The band gaps given below for 12 crystals that contain oxygen come from calculations with rSCAN in GPAW. We took structures that had already been relaxed with rev-vdW-DF2. The mean atomic mass is not a result of the calculations but follows directly from the formula.

| crystal | band gap (eV) | mean atomic mass (u) |
|---|---|---|
| SnPbCO (P3m1) | 0.00 | 88.5 |
| GePbO2 (Cm) | 1.75 | 78.0 |
| CdSnO2 (P4mm) | 0.83 | 65.8 |
| GeSnO2 (P4mm) | 0.91 | 55.8 |
| GeSnO2 (Cm) | 1.89 | 55.8 |
| CuGe2Sn3O6 (P4mm) | 0.00 | 55.1 |
| CdSiO2 (P-6m2) | 0.00 | 43.1 |
| Zn3CuGe2O6 (P4mm) | 0.00 | 41.7 |
| Ga2Ge2O5 (P-3m1) | 0.82 | 40.5 |
| LiSbO2 (P4mm) | 1.61 | 40.2 |
| AlSbO3 (P4mm) | 1.46 | 39.3 |
| NiSO (R3m) | 0.00 | 35.6 |

Across this set, knowing the mean atomic mass of a crystal says little about its band gap. A similar mean atomic mass, 40.5 u for Ga2Ge2O5 and 40.2 u for LiSbO2, does not mean a similar band gap here: the values are 0.82 eV and 1.61 eV.

Whether every one of these crystals can actually be made is not something these calculations show, and some are known only on paper.